Below are the density of states near the Fermi level and Fermi velocity of 7 crystals of two elements, all computed with GFN1-xTB using tblite.

```
crystal  structure  DOS within 0.2 eV of the Fermi level (states/eV per atom)  mean Fermi velocity (×10⁵ m/s)
Ti2O     CdI2 type                                                        2.0                             0.8
GeC      NiAs type                                                        0.3                             4.9
SiGe         I-4m2                                                        0.4                            10.1
TiS2      fluorite                                                        1.4                             1.1
CuCl2     fluorite                                                        2.7                             0.7
CuI2        P4/mmm                                                        0.5                             6.8
PtSe     rock salt                                                        0.6                             9.4
```

At 10.1 ×10⁵ m/s, the Fermi velocity of SiGe is the highest in the table. At 0.7 ×10⁵ m/s, that of CuCl2 is the lowest. Where the density of states near the Fermi level is higher, the Fermi velocity is usually lower. One exception is PtSe compared with GeC: a higher density of states near the Fermi level (0.6 states/eV per atom against 0.3 states/eV per atom), but a higher Fermi velocity (9.4 ×10⁵ m/s against 4.9 ×10⁵ m/s).